Listed here are the lattice parameter a and density of 11 crystals with the half-Heusler structure. All values were obtained from PBEsol calculations run in Quantum ESPRESSO.

```
crystal   a (Å)  density (g/cm³)
BaHF     6.1892              4.4
LiZnAs   5.8839              4.8
AlCuGe   5.8178              5.5
ScInSn   6.8025              5.9
AlNiCu   5.4939              6.0
NbRuP    5.7862              7.7
MnCoTe   5.7920              8.3
ZnAlAu   5.9859              9.0
AlCuPt   5.6843             10.3
HfPtSn   6.4259             12.3
TaRuBi   6.2383             13.4
```

Of all entries, TaRuBi has the highest density, at 13.4 g/cm³, while BaHF has the lowest density, at 4.4 g/cm³. When density is compared with lattice parameter a, no clear pattern is found for these crystals.